Results for crystals of space group P3m1: bulk modulus and Debye temperature

Listed below are the bulk modulus and Debye temperature of 13 crystals of space group P3m1. All values were calculated at the PET-OMat-S level, with UPET used throughout.

| crystal | bulk modulus (GPa) | elastic Debye temperature (K) |
|---|---|---|
| TiTaVC3 | 275.1 | 706.48 |
| Zr2WMo3N6 | 293.4 | 673.01 |
| TaNb2CN2 | 304.7 | 642.36 |
| MnZn5O6 | 123.0 | 394.93 |
| Sc2CS | 79.8 | 360.14 |
| RuW3N4 | 265.0 | 346.50 |
| GeSn3C2 | 74.0 | 286.86 |
| Mn3CuAg2 | 84.1 | 282.65 |
| MgSnPbS3 | 57.8 | 270.11 |
| ZrTi3Re8 | 255.8 | 260.68 |
| Cd4Hg2SeS5 | 49.6 | 193.44 |
| MgCd3Te2Se2 | 38.9 | 175.06 |
| InAu2SnSb | 59.0 | 70.14 |

- A tendency is observed for the Debye temperature to be higher where the bulk modulus is higher.
- ZrTi3Re8 goes against this: its bulk modulus is higher than that of Sc2CS (255.8 GPa against 79.8 GPa), yet its Debye temperature is lower (260.68 K against 360.14 K).
- The mean Debye temperature is 553.96 K for the 3 crystals that contain nitrogen and 300.05 K for those that do not.
- The highest Debye temperature in the table is found for TiTaVC3 (706.48 K), and the lowest for InAu2SnSb (70.14 K).